The table lists the density of states near the Fermi level and maximum atomic spin moment of 18 point defects in crystals that contain iron, calculated with LDA in SIESTA 5.4.2. All structures had previously been relaxed with PBE.

\begin{tabular}{lrrrr}
\hline
crystal & crystal structure & defect & DOS within 0.4 eV of the Fermi level (states/eV per atom) & max. spin moment of an atom (μB) \\
\hline
Fe2Ni3 & R-3m & 16.7\% Mn & 1.422 & 2.509 \\
Fe & Fmmm & Ru-doped, −1.2\% biaxial strain in the (110) plane, cell of 32 atoms & 1.398 & 1.424 \\
Fe2CoNi & P4/mmm & 25\% Zn & 1.172 & 2.694 \\
MnFeNi2 & P4/mmm & 6.25\% Cu & 1.090 & 3.133 \\
FeNi3 & I4/mmm & 20\% Zn & 1.082 & 2.778 \\
Fe3CoNiPd & Amm2 & 25\% Pt & 1.003 & 2.752 \\
FePd3 & Cu3Au type & 25\% Mn & 0.947 & 3.976 \\
FeCoNiPt & Pmmm & 12.5\% Au, −1\% biaxial strain in the (001) plane & 0.911 & 2.893 \\
Fe2Ni & I4/mmm & 11.1\% Zn & 0.903 & 2.481 \\
Fe2NiPt & Cmmm & 25\% Co & 0.903 & 2.717 \\
MnFe2Ni7Pd2 & Pm & 14.3\% Al & 0.886 & 3.354 \\
FeReAs & P-62m & 16.7\% Ni & 0.816 & 0.661 \\
Ti2FeCo & P4/mmm & 25\% Mn & 0.721 & 0.005 \\
CsFeSe2 & Immm & Cs vacancy, cell of 31 atoms & 0.673 & 2.272 \\
GeFe2O4 & spinel & Ag-doped, cell of 28 atoms & 0.612 & 3.726 \\
Fe4O3F5 & Amm2 & O vacancy (site 2 of 3), cell of 23 atoms & 0.588 & 3.648 \\
FeCuIr4Se8 & F-43m & Se vacancy (next to 1 Fe and 3 Ir), cell of 27 atoms & 0.567 & 3.296 \\
SrFeO2 & P4/mmm & 6.25\% P & 0.559 & 2.892 \\
\hline
\end{tabular}

Sorting by density of states near the Fermi level does not produce any recognizable order in the maximum atomic spin moment. Of the crystals listed, 3 contain oxygen. Their mean maximum atomic spin moment is 3.422 μB, while the others average 2.463 μB.